## Survey of mean nearest-neighbour distance and surface energy across films with (110) faces

This section reports calculated mean nearest-neighbour distance and surface energy for 11 films with (110) faces. All values come from PET-MAD-S 1.6 calculations carried out in UPET.

| crystal | crystal structure | film | mean nearest-neighbour distance (Å) | surface energy (J/m²) |
|---|---|---|---|---|
| NaBi(110) | P4/mmm | 9.6 Å | 3.270 | 0.250 |
| Cd2SeS(110) | P4/mmm | 11.1 Å | 2.711 | 0.304 |
| LiBi(110) | P4/mmm | 16.5 Å | 3.123 | 0.364 |
| BaTe(110) | rock salt | 5.0 Å | 3.316 | 0.486 |
| InAs(110) | zinc blende | 6.5 Å | 2.631 | 0.625 |
| LaAu(110) | CsCl type | 21.0 Å | 3.136 | 0.768 |
| CdAg(110) | CsCl type | 7.0 Å | 2.893 | 0.798 |
| GaAlN2(110) | P4/mmm | 18.6 Å | 2.049 | 1.255 |
| CoRuSi2(110) | P4/mmm | 4.1 Å | 2.353 | 1.555 |
| MoSi2(110) | I4/mmm | 9.0 Å | 2.531 | 2.192 |
| WMo(110) | CsCl type | 13.3 Å | 2.685 | 3.232 |

Of the crystals listed, BaTe(110) has the largest mean nearest-neighbour distance, at 3.316 Å, and GaAlN2(110) the smallest mean nearest-neighbour distance, at 2.049 Å. As a rule, though not without exceptions, the crystals with a higher surface energy are those with a smaller mean nearest-neighbour distance. An exception is LaAu(110) compared with Cd2SeS(110): although the surface energy of LaAu(110) is higher (0.768 J/m² against 0.304 J/m²), its mean nearest-neighbour distance is larger (3.136 Å against 2.711 Å).